## Crystals that contain sulfur: density of states near the Fermi level and mean nearest-neighbour distance

The density of states near the Fermi level and mean nearest-neighbour distance tabulated here were calculated for 10 crystals that contain sulfur. The calculations used PBEsol and were run in CP2K.

\begin{tabular}{lrr}
\hline
crystal & DOS within 0.2 eV of the Fermi level (states/eV per atom) & mean nearest-neighbour distance (Å) \\
\hline
Cu3SbS4 (I-42m) & 0.38 & 2.30 \\
ReWS6 (P4/mmm) & 0.75 & 2.30 \\
VS (NiAs type) & 0.70 & 2.36 \\
TaSbS5 (I4mm) & 0.43 & 2.36 \\
TaNbS5 (Pm) & 0.55 & 2.37 \\
TiSnS4 (P-4m2) & 0.11 & 2.47 \\
ScS (rock salt) & 0.49 & 2.57 \\
SnS (P4\_2/mmc) & 0.56 & 2.72 \\
YS (rock salt) & 0.42 & 2.73 \\
LaS (rock salt) & 0.47 & 2.92 \\
\hline
\end{tabular}

No clear relationship between the mean nearest-neighbour distance and the density of states near the Fermi level emerges from this table. Moving down the group within the series ScS 2.57 Å, YS 2.73 Å, LaS 2.92 Å, the mean nearest-neighbour distance goes up each time.